The table lists density and Fermi velocity for 15 crystals of four elements, all calculated at the r2SCAN+rVV10 level with the unnamed code.

| crystal | structure | density (g/cm³) | mean Fermi velocity (×10⁵ m/s) |
|---|---|---|---|
| TiAlCuIr | F-43m | 9.940 | 3.0 |
| ZnPdRuPb | P4mm | 12.360 | 5.2 |
| LiNiSO | P3m1 | 4.244 | 3.0 |
| AlBSeC | P3m1 | 4.263 | 10.7 |
| NiCuAgSn | Pmmm | 9.825 | 7.3 |
| TiAlCuRh | F-43m | 7.308 | 3.1 |
| CdGeCO | P3m1 | 5.866 | 3.2 |
| CoCuAgSn | Pmmm | 9.954 | 3.9 |
| ScInGeS | P3m1 | 4.431 | 2.7 |
| SrGeCO | P3m1 | 4.145 | 2.0 |
| SnGeSiC | R3m | 5.520 | 8.9 |
| AlBCS | P3m1 | 2.808 | 6.9 |
| CuAgPdSn | Pmmm | 10.302 | 9.5 |
| AlBTeC | P3m1 | 4.842 | 10.1 |
| TiAlNiCu | F-43m | 6.395 | 3.3 |

At 10.7 ×10⁵ m/s, the Fermi velocity of AlBSeC is the highest in the set, while SrGeCO sits at the bottom with 2.0 ×10⁵ m/s. Plotted against each other, density and Fermi velocity show no clear pattern for these crystals. Averaged over the 3 crystals that contain boron, the Fermi velocity is 9.2 ×10⁵ m/s, against 4.6 ×10⁵ m/s for the rest. With densities of 9.940 g/cm³ and 9.825 g/cm³, TiAlCuIr and NiCuAgSn are close, but their Fermi velocities of 3.0 ×10⁵ m/s and 7.3 ×10⁵ m/s are not.